### Computed values of distance to the site's neighbours and change in volume per atom for point defects in crystals that contain sulfur

The table lists the distance to the site's neighbours and change in volume per atom of 13 point defects in crystals that contain sulfur, all calculated with r2SCAN+D3(BJ) in VASP.

| crystal | crystal structure | defect | mean distance to neighbours (Å) | change in volume (%) |
|---|---|---|---|---|
| MoTeS | Cm | 12.5% Bi | 2.9202 | 4.051 |
| Sb2AsS2 | C2/m | I-doped, cell of 30 atoms | 2.9176 | 2.900 |
| Cd3Hg3SeS5 | P3m1 | 20% Bi | 2.9005 | 5.707 |
| Hf2Sn2Se5S3 | Pm | Te-doped, cell of 24 atoms | 2.8855 | 2.041 |
| WMoSe2S2 | P3m1 | 25% Sb | 2.8724 | 1.700 |
| Mo4Se7S | R3m | I-doped, cell of 24 atoms | 2.8070 | 2.281 |
| TaS2 | P6_3/mmc | Te-doped, cell of 24 atoms | 2.7971 | 3.045 |
| Sn4SeS7 | Cm | 14.3% As | 2.7494 | -2.083 |
| Ga3InS4 | P3m1 | Cl-doped, cell of 32 atoms | 2.7270 | 0.186 |
| W5Te4Se2S4 | Cm | 10% Sb | 2.7151 | 3.509 |
| VWMo2S8 | Pmm2 | 12.5% As | 2.5766 | 0.550 |
| HgS | P3_221 | 16.7% Cd | 2.5454 | -1.657 |
| VWSe2S2 | P3m1 | N-doped, cell of 24 atoms | 2.0033 | -1.134 |

The largest distance to the site's neighbours in the table, 2.9202 Å, was found for MoTeS with 12.5% Bi. The smallest, 2.0033 Å, was found for N-doped VWSe2S2. Where the distance to the site's neighbours was larger, the change in volume per atom was usually larger too. The tendency did not hold for WMoSe2S2 with 25% Sb and W5Te4Se2S4 with 10% Sb. WMoSe2S2 with 25% Sb had a distance to the site's neighbours of 2.8724 Å and a change in volume per atom of 1.700 %, while W5Te4Se2S4 with 10% Sb had 2.7151 Å and 3.509 %, so the larger distance to the site's neighbours came with the smaller change in volume per atom. Splitting the table into the 4 crystals that contain tungsten and the rest gave mean distances to the site's neighbours of 2.5419 Å and 2.8055 Å. The distance to the site's neighbours of Cl-doped Ga3InS4, 2.7270 Å, was close to that of W5Te4Se2S4 with 10% Sb, 2.7151 Å. Their changes in volume per atom differed clearly, however: 0.186 % against 3.509 %.